So what we're looking at is distance to the site's neighbours and substitution energy for 20 point defects in crystals that contain bismuth, all calculated with SevenNet-l3i5 in SevenNet 0.13.0.

| crystal | crystal structure | defect | mean distance to neighbours (Å) | substitution energy (eV) |
|---|---|---|---|---|
| Y3BiO3 | C2/m | S-doped, cell of 28 atoms | 2.7079 | 2.43 |
| NaBi2 | cubic Laves | Pb-doped, cell of 24 atoms | 3.2837 | -0.06 |
| BiSbTe3 | – | Sn-doped, sheet, cell of 20 atoms | 3.1334 | 0.08 |
| K2TaBiO6 | Fm-3m | F-doped, cell of 30 atoms | 2.2040 | -2.11 |
| La2BiO2 | I4/mmm | F-doped, cell of 25 atoms | 2.5199 | -0.48 |
| TlBi2 | P6/mmm | Ag-doped, cell of 36 atoms | 3.6420 | 0.55 |
| InBi | P4/nmm | Pb-doped, cell of 32 atoms | 3.3961 | 0.07 |
| In2Bi2Sb2Te9 | – | Mg-doped, sheet, cell of 30 atoms | 3.0374 | -0.87 |
| Ca4AlBi | P4mm | Sr-doped, cell of 24 atoms | 3.5346 | -0.16 |
| BaBiO3 | R-3 | Se-doped, cell of 30 atoms | 2.6933 | 2.73 |
| Li6LaYBi4 | P2/m | Ge-doped, cell of 24 atoms | 2.9923 | 0.48 |
| GeBi2Te2S2 | – | As-doped, sheet, cell of 28 atoms | 3.0293 | 0.86 |
| GeBiSbTe4 | – | Sn-doped, sheet, cell of 28 atoms | 3.1276 | -0.30 |
| GeBiSbSe4 | – | Mg-doped, sheet, cell of 28 atoms | 2.8179 | -2.00 |
| Cs2AgBiCl6 | Fm-3m | Ti-doped, cell of 40 atoms | 2.4011 | -2.41 |
| SiBi12O20 | I23 | N-doped, cell of 33 atoms | 2.2220 | 4.35 |
| Nb2BiSbS4 | P-3m1 | P-doped, cell of 32 atoms | 2.4939 | 0.75 |
| Al4Bi2O9 | Pbam | Zn-doped, cell of 30 atoms | 2.1020 | 5.64 |
| Al2Ni12BiSb | Fmm2 | Ga-doped, cell of 32 atoms | 2.5783 | 0.51 |
| B3BiSbAs | P3m1 | Si-doped, cell of 24 atoms | 2.1553 | 0.60 |

For substitution energy and distance to the site's neighbours, there's no clear pattern across the table. All defects here carry no charge. Their energies assume that atoms are exchanged with the pure elements.